**Computed band gap and effective electron mass of crystals that contain silicon**

For 6 crystals that contain silicon, the band gap and effective electron mass were computed at the PBE+D3(BJ) level with CP2K 2026.2. The values are given in the table. All calculations used structures previously relaxed with LDA.

| crystal | structure | band gap (eV) | electron mass (mₑ) |
|---|---|---|---|
| Zn4SiGe3N8 | P1 | 2.5 | 0.2 |
| Zn2SiGeN4 | Pc | 2.9 | 0.3 |
| Zn4Si3GeN8 | P1 | 3.3 | 0.3 |
| Ge2SiN4 | Pm | 3.2 | 0.3 |
| Ge2SiN4 | P2_1/m | 3.2 | 0.4 |
| SiCO4 | Cmmm | 2.2 | 0.5 |

We found no systematic connection between the effective electron mass and the band gap here. The extremes of the effective electron mass were 0.5 mₑ for SiCO4 and 0.2 mₑ for Zn4SiGe3N8.